Results for point defects in crystals that contain oxygen: maximum atomic spin moment and gap between filled and empty levels

The maximum atomic spin moment and gap between filled and empty levels of 10 point defects in crystals that contain oxygen are listed below. They were computed with CP2K, using PBE+D3(BJ). All structures had first been relaxed with PBEsol.

\begin{tabular}{lrrrr}
\hline
crystal & crystal structure & defect & max. spin moment of an atom (μB) & gap between filled and empty levels (eV) \\
\hline
MgZnCdO3 & P3m1 & Cd vacancy (site 1 of 2), cell of 35 atoms & 0.000 & 0.000 \\
MgZn3O4 & P3m1 & Mg vacancy, cell of 31 atoms & 0.000 & 0.000 \\
LuAl3O6 & R3 & Hg-doped, cell of 40 atoms & 0.159 & 0.000 \\
MgZnSn2O6 & R3 & Zn-on-Sn antisite (site 2 of 2), cell of 40 atoms & 0.234 & 0.000 \\
Mg4Zn3O7 & Cm & Zn vacancy (site 3 of 3), cell of 27 atoms & 0.326 & 0.000 \\
Si4SeN4O & Cm & N vacancy (site 2 of 2), cell of 29 atoms & 0.379 & 0.026 \\
CdSeO3 & Pnma & 12.5\% Sb & 0.417 & 0.460 \\
Sn3PbO4 & – & Sn vacancy (site 1 of 2), sheet, cell of 31 atoms & 0.433 & 0.391 \\
MgO & rock salt & F interstitial, cell of 33 atoms & 0.743 & 1.636 \\
Mg2SiO4 & P-3m1 & 3.12\% N & 0.848 & 1.101 \\
\hline
\end{tabular}

The maximum atomic spin moment and the gap between filled and empty levels tend to rise together. Where the maximum atomic spin moment is larger, the gap between filled and empty levels is mostly larger too. The tendency fails for the Sn vacancy in Sn3PbO4 and CdSeO3 with 12.5% Sb. Of the two, the Sn vacancy in Sn3PbO4 has the larger maximum atomic spin moment, with 0.433 μB against 0.417 μB. But the gap between filled and empty levels of the Sn vacancy in Sn3PbO4 is smaller: 0.391 eV against 0.460 eV.